Using VASP with r2SCAN, we calculated the minimum direct gap and mean nearest-neighbour distance for 12 films that contain calcium. The table shows what came out.

| crystal | crystal structure | film | minimum direct gap (eV) | mean nearest-neighbour distance (Å) |
|---|---|---|---|---|
| CaSe(001) | rock salt | 5.9 Å | 2.94 | 2.9238 |
| CaBrCl(110) | P2/m | 10.6 Å | 5.16 | 2.7525 |
| SrCaPCl(110) | P4/mmm | 15.2 Å | 0.93 | 2.8785 |
| CaAgAs(11-20) | P6_3/mmc | 11.1 Å | 0.25 | 2.7154 |
| CaCuP(11-20) | P6_3/mmc | 6.0 Å | 0.78 | 2.4478 |
| CaZn2P2(10-11) | P-3m1 | 12.3 Å | 1.35 | 2.4762 |
| CaBe2As2(11-20) | P-3m1 | 7.7 Å | 2.22 | 2.3683 |
| CaLiN(010) | Pnma | 5.4 Å | 0.89 | 2.0880 |
| CaAl2O4(010) | P2_1/m | 7.5 Å | 4.59 | 1.9306 |
| Ca2AuN(110) | Cmcm | 3.4 Å | 0.85 | 2.3324 |
| CaCuSb(11-20) | P6_3/mmc | 8.8 Å | 1.01 | 2.6930 |
| Ca2PI(11-20) | R-3m | 4.3 Å | 2.06 | 2.8101 |

Of the crystals in the table, CaSe(001) has the largest mean nearest-neighbour distance, at 2.9238 Å, and CaAl2O4(010) has the smallest mean nearest-neighbour distance, at 1.9306 Å. In this table the minimum direct gap and the mean nearest-neighbour distance are not related in any clear way.